# Mean nearest-neighbour distance, work function and surface energy for a set of films that contain platinum

This table contains mean nearest-neighbour distance, work function and surface energy of 6 films that contain platinum. The values come from r2SCAN+SOC calculations run in the unnamed code.

| crystal | crystal structure | film | mean nearest-neighbour distance (Å) | work function (eV) | surface energy (J/m²) |
|---|---|---|---|---|---|
| Mg2Pt(101) | I4/mcm | 18.9 Å | 2.666 | 3.903 | 1.24 |
| Pt3Ru2(10-11) | R-3m | 9.4 Å | 2.630 | 5.078 | 2.42 |
| Mg2TaPt3(101) | P4/mmm | 11.1 Å | 2.694 | 4.243 | 1.94 |
| Mg2PtSn(11-20) | P6_3/mmc | 11.5 Å | 2.684 | 4.180 | 0.89 |
| AgPtBi2(10-10) | P-3m1 | 7.7 Å | 2.802 | 4.273 | 0.53 |
| PdPtSi2(010) | Pmc2_1 | 6.0 Å | 2.366 | 4.992 | 2.06 |

Of all entries, Pt3Ru2(10-11) shows the highest surface energy (2.42 J/m²) and AgPtBi2(10-10) the lowest (0.53 J/m²). The data show a tendency for mean nearest-neighbour distance to decrease as surface energy increases: entries with a higher surface energy mostly have a smaller mean nearest-neighbour distance. The tendency does not hold for Pt3Ru2(10-11) compared with PdPtSi2(010). With surface energy values of 2.42 J/m² and 2.06 J/m², their mean nearest-neighbour distances are 2.630 Å and 2.366 Å, so the mean nearest-neighbour distance of Pt3Ru2(10-11) is larger.